For 9 crystals that contain aluminium, shear modulus, basal-plane product of resistivity and mean free path and elastic constant C11 were calculated with PBEsol using VASP. The results are listed below.

| crystal | shear modulus (GPa) | basal-plane product of resistivity and mean free path (×10⁻¹⁶ Ω m²) | C11 (GPa) |
|---|---|---|---|
| Al3Ni2Ru (P4/mmm) | 100.29 | 8.799 | 270.56 |
| Hf2AlN (R-3m) | 95.48 | 16.519 | 316.23 |
| TaAl3Ni2 (P4/mmm) | 88.01 | 13.010 | 289.62 |
| NbAlCoCu (P4mm) | 85.11 | 8.816 | 260.79 |
| Al3Pt2 (P-3m1) | 82.13 | 14.351 | 265.48 |
| TiAlCo (I4mm) | 75.28 | 12.027 | 259.84 |
| Ti3AlCu2 (P4/mmm) | 54.78 | 7.410 | 165.77 |
| TiAlCoPt (P4mm) | 34.06 | 7.606 | 211.70 |
| AlAg (I4_1/amd) | 13.79 | 8.091 | 135.06 |

Basal-plane product of resistivity and mean free path is largest for Hf2AlN (16.519 ×10⁻¹⁶ Ω m²) and smallest for Ti3AlCu2 (7.410 ×10⁻¹⁶ Ω m²). Basal-plane product of resistivity and mean free path and elastic constant C11 tend to rise together: where basal-plane product of resistivity and mean free path is larger, elastic constant C11 is usually higher. An exception: TiAlCo has a basal-plane product of resistivity and mean free path of 12.027 ×10⁻¹⁶ Ω m² against 8.799 ×10⁻¹⁶ Ω m² for Al3Ni2Ru, so the larger value, but an elastic constant C11 of 259.84 GPa against 270.56 GPa, which is lower.